### Calculated work function and maximum atomic spin moment of films that contain manganese

Calculations with PBE in VASP 6.6.1 were carried out for 11 films that contain manganese. The resulting work function and maximum atomic spin moment are summarized in the table.

<table>
<tr><th>crystal</th><th>crystal structure</th><th>film</th><th>work function (eV)</th><th>max. spin moment of an atom (μB)</th></tr>
<tr><td>MnIrSi(010)</td><td>Pnma</td><td>3.9 Å</td><td>4.64</td><td>3.78</td></tr>
<tr><td>MnGa(110)</td><td>P4/mmm</td><td>3.8 Å</td><td>4.34</td><td>3.47</td></tr>
<tr><td>Mn2AlGa(101)</td><td>–</td><td>9 Å, Al at the surface</td><td>4.57</td><td>3.02</td></tr>
<tr><td>MnGaNiAg(110)</td><td>P4mm</td><td>4.0 Å</td><td>4.33</td><td>3.82</td></tr>
<tr><td>MnGaCo2(110)</td><td>Heusler</td><td>6.1 Å</td><td>4.61</td><td>3.31</td></tr>
<tr><td>Mn3BP2(001)</td><td>–</td><td>9 Å, B at the surface</td><td>4.60</td><td>2.08</td></tr>
<tr><td>MnFeCo2(010)</td><td>Immm</td><td>6.1 Å</td><td>4.72</td><td>3.42</td></tr>
<tr><td>NaMnP(100)</td><td>P4/nmm</td><td>9.4 Å</td><td>3.15</td><td>2.85</td></tr>
<tr><td>MnPt3(111)</td><td>Cu3Au type</td><td>6.8 Å</td><td>5.23</td><td>4.02</td></tr>
<tr><td>MnO(110)</td><td>rock salt</td><td>4.7 Å</td><td>3.37</td><td>4.30</td></tr>
<tr><td>Mn4Al2PbSb(100)</td><td>–</td><td>10 Å, Pb at the surface</td><td>4.13</td><td>3.41</td></tr>
</table>

The largest work function in the table is found for MnPt3(111) (5.23 eV), and the smallest work function for NaMnP(100) (3.15 eV). For the crystals considered here, work function and maximum atomic spin moment vary largely independently of each other. For Mn2AlGa(101) and Mn3BP2(001), the work function is almost identical (4.57 eV against 4.60 eV), whereas the maximum atomic spin moment differs clearly (3.02 μB against 2.08 μB).